## Defect formation energy, maximum shift of a host atom and gap between filled and empty levels of point defects in crystals that contain molybdenum

Below are 10 point defects in crystals that contain molybdenum with their defect formation energy, maximum shift of a host atom and gap between filled and empty levels, all computed with PBE+D3(BJ) using GPAW 26.7.0.

| crystal | crystal structure | defect | defect formation energy (eV) | max. shift of a host atom (Å) | gap between filled and empty levels (eV) |
|---|---|---|---|---|---|
| WMoTeS3 | P3m1 | Te-on-Mo antisite, cell of 24 atoms | 4.5 | 0.290 | 0.00 |
| W3MoSe6S2 | P3m1 | Se vacancy (site 3 of 6), cell of 35 atoms | 3.0 | 0.087 | 0.42 |
| WMoSeS3 | P3m1 | S-on-Mo antisite (next to 6 S), cell of 36 atoms | 5.6 | 0.098 | 0.00 |
| Mo2SeS3 | Pmn2_1 | S vacancy (site 3 of 3), cell of 23 atoms | 3.4 | 0.055 | 0.12 |
| WMoP2Cl2 | P3m1 | Mo-on-W antisite, +2.25% biaxial strain in the (0001) plane, cell of 24 atoms | -0.4 | 0.015 | 0.37 |
| Mo4Te3SeS4 | P3m1 | S vacancy (site 1 of 4), cell of 35 atoms | 3.6 | 0.125 | 0.00 |
| MoSeS | P-6m2 | Se-on-S antisite, cell of 24 atoms | 0.5 | 0.026 | 0.68 |
| W3MoSe8 | P-6m2 | Se-on-W antisite (site 1 of 2), cell of 36 atoms | 4.7 | 0.179 | 0.00 |
| Mo2TeSeS2 | P3m1 | Mo vacancy (next to 3 S and 3 Se), cell of 23 atoms | 5.7 | 0.101 | 0.00 |
| WMoSe4 | P-6m2 | W interstitial, cell of 25 atoms | 4.1 | 1.044 | 0.00 |

Crystals with a larger gap between filled and empty levels tend to have a smaller maximum shift of a host atom. An exception: the Se vacancy in W3MoSe6S2 has a larger gap between filled and empty levels than the S vacancy in Mo2SeS3 (0.42 eV against 0.12 eV), yet its maximum shift of a host atom is larger (0.087 Å against 0.055 Å). No crystal in the table exceeds the W interstitial in WMoSe4 in maximum shift of a host atom (1.044 Å), and none falls below the Mo-on-W antisite in WMoP2Cl2 (0.015 Å). If the table is split, the 7 crystals that contain sulfur come to a mean maximum shift of a host atom of 0.112 Å, the rest to 0.413 Å. Defect energies are given for neutral defects, with atoms exchanged with the pure elements.